**Shear modulus and volume per atom of crystals that contain scandium**

This memo covers 18 crystals that contain scandium. Their shear modulus and volume per atom come from PET-MAD-S 1.6 calculations run in UPET 0.3.1 and are given in the table that follows. Note for newcomers: the mean atomic mass column comes from the chemical formula, not from the calculations.

| crystal | structure | mean atomic mass (u) | shear modulus (GPa) | volume per atom (Å³) |
|---|---|---|---|---|
| Sc3ZrN4 | Pm-3m | 35 | 174 | 11.476 |
| Sc3In2N5 | I4/mmm | 43 | 129 | 11.852 |
| ScInN2 | C2/m | 47 | 119 | 11.941 |
| Y2ScAlN4 | P2/m | 38 | 111 | 12.288 |
| ScInO3 | P6_3/mmc | 42 | 63 | 12.775 |
| YScInN3 | P3m1 | 48 | 106 | 12.807 |
| YScN2 | Pmmn | 40 | 134 | 13.041 |
| Y2ScInN4 | R-3m | 49 | 105 | 13.263 |
| YScAl2N4 | Pm | 30 | 56 | 13.307 |
| ScZn3B | Pm-3m | 50 | 7 | 14.503 |
| ScVMo2 | P2/m | 72 | 62 | 16.180 |
| ScTi4TaGa8 | C2/m | 70 | 66 | 16.292 |
| Sc3CuRu2 | P-3m1 | 67 | 48 | 16.376 |
| Na3Sc3Ag6AsP5 | P3 | 60 | 36 | 18.522 |
| ScAl3Ga4P8 | Fmm2 | 41 | 35 | 21.124 |
| NaSc2AgSe4 | P4/mmm | 67 | 45 | 21.535 |
| LiScSeS | P3m1 | 41 | 16 | 22.535 |
| NaSc2AgTe2Se2 | P4/mmm | 79 | 33 | 24.155 |

Sorting by volume per atom and by shear modulus gives broadly opposite orders, since crystals with a larger volume per atom tend to have a lower shear modulus. NaSc2AgSe4 and ScZn3B go against this tendency. The volume per atom of NaSc2AgSe4 (21.535 Å³) is larger than that of ScZn3B (14.503 Å³), yet its shear modulus (45 GPa) is higher than the shear modulus of ScZn3B (7 GPa). Splitting the table by whether the crystals contain nitrogen gives a mean shear modulus of 117 GPa for those 8 crystals and 41 GPa for the rest. Of the crystals listed, Sc3ZrN4 has the highest shear modulus (174 GPa) and ScZn3B has the lowest shear modulus (7 GPa).

Calculations of this kind do not tell us whether all of these crystals can be made, and some of them exist only on paper.